The minimum direct gaps of 9 crystals that contain oxygen were calculated with mBJ in VASP 6.6.1 and are tabulated below. All structures are those obtained by prior relaxation with PBEsol. Mean atomic masses derive from the formulas, not from the calculations.

| crystal | structure | minimum direct gap (eV) | mean atomic mass (u) |
|---|---|---|---|
| SiP2O7 | P6_3/m | 8.00 | 20.20 |
| Na2CO3 | C2/m | 7.56 | 17.66 |
| P2O5 | Fdd2 | 7.09 | 20.28 |
| MgSiO3 | C2/m | 6.44 | 20.08 |
| SiGeSn2O8 | P3 | 5.23 | 38.84 |
| AlInO3 | C2/m | 3.99 | 37.96 |
| BaTiO3 | cubic perovskite | 2.85 | 46.64 |
| AlInCdO4 | R3m | 2.74 | 45.46 |
| NbBiO4 | Cmmm | 1.99 | 60.98 |

Minimum direct gap and mean atomic mass tend to move in opposite directions, a larger minimum direct gap mostly going with a lower mean atomic mass. The tendency does not hold for SiP2O7 and Na2CO3: the minimum direct gap of SiP2O7 is larger (8.00 eV against 7.56 eV), while its mean atomic mass is higher (20.20 u against 17.66 u). Crystals that contain silicon, 3 in number, average a minimum direct gap of 6.56 eV, the others 4.37 eV.